This file holds band gap on the k-point mesh, net spin moment per atom and formation energy for 6 crystals that contain manganese. The values come from PBE+U calculations run in VASP. Gaps under 0.1 eV are given as zero.

```json
[
  {"crystal": "LiMn3Cr4O12", "structure": "Im-3", "gap on the k-point mesh (eV)": 0.0, "net moment per atom (μB)": 1.1, "formation energy (eV/atom)": -2.10},
  {"crystal": "MnTlGeO4", "structure": "Pnma", "gap on the k-point mesh (eV)": 0.0, "net moment per atom (μB)": 0.7, "formation energy (eV/atom)": -1.71},
  {"crystal": "Mn2P3O10", "structure": "P2_1/m", "gap on the k-point mesh (eV)": 0.2, "net moment per atom (μB)": 0.6, "formation energy (eV/atom)": -2.52},
  {"crystal": "Mn3Bi4O6F6", "structure": "I-43m", "gap on the k-point mesh (eV)": 1.2, "net moment per atom (μB)": 0.3, "formation energy (eV/atom)": -2.26},
  {"crystal": "RbMnGeO4", "structure": "Pna2_1", "gap on the k-point mesh (eV)": 1.4, "net moment per atom (μB)": 0.0, "formation energy (eV/atom)": -2.03},
  {"crystal": "Mg2Ta2Mn2O9", "structure": "P-3c1", "gap on the k-point mesh (eV)": 3.3, "net moment per atom (μB)": 0.0, "formation energy (eV/atom)": -2.98}
]
```

Sorting by net spin moment per atom roughly reverses the order by band gap on the k-point mesh. Crystals with a larger net spin moment per atom mostly have a smaller band gap on the k-point mesh.